The table below lists 15 crystals of three elements. For each crystal it gives the longitudinal speed of sound, density and transverse speed of sound. All values were calculated with PBEsol in CP2K.

```
crystal                     longitudinal speed of sound (km/s)  density (g/cm³)  transverse speed of sound (km/s)
NbFeBi (half-Heusler)                                      4.7             10.6                              2.34
LiPd2Si (Heusler)                                          5.2              8.1                              2.36
HfSnO4 (Cmmm)                                              6.3              8.0                              3.43
Pb2SeS (P4/mmm)                                            3.5              7.7                              1.98
SnPb3Te4 (Cmmm)                                            3.2              7.6                              1.90
TaNbTe8 (P422)                                             2.9              7.2                              1.62
Ge4TeSe3 (R3m)                                             3.8              5.7                              2.25
BaCdF4 (R-3m)                                              4.2              5.5                              1.65
SrAg2S2 (I4_1/amd)                                         3.5              5.2                              1.78
KCoO2 (R-3m)                                               7.2              4.9                              4.11
Ca4Te3Se (Pm-3m)                                           4.4              4.3                              2.61
CsPbCl3 (cubic perovskite)                                 3.0              4.1                              1.57
LaScAl4 (F-43m)                                            5.8              4.0                              3.31
TiSnS4 (Imma)                                              4.4              3.8                              2.53
GaAlP2 (R3m)                                               6.8              3.2                              3.91
```

Let us start with the longitudinal speed of sound. KCoO2 has the highest longitudinal speed of sound in the table, at 7.2 km/s. TaNbTe8 has the lowest, at 2.9 km/s. Now compare the transverse speed of sound with the longitudinal speed of sound. Crystals with a higher transverse speed of sound mostly have a higher longitudinal speed of sound as well. This is a tendency, not a strict rule. Take Pb2SeS and BaCdF4 as a counterexample. Their transverse speed of sound values are 1.98 km/s and 1.65 km/s. Their longitudinal speed of sound values are 3.5 km/s and 4.2 km/s. So Pb2SeS has the higher transverse speed of sound, but its longitudinal speed of sound is lower. Take the 3 crystals that contain lead. Their longitudinal speed of sound averages 3.2 km/s. The other crystals average 4.9 km/s.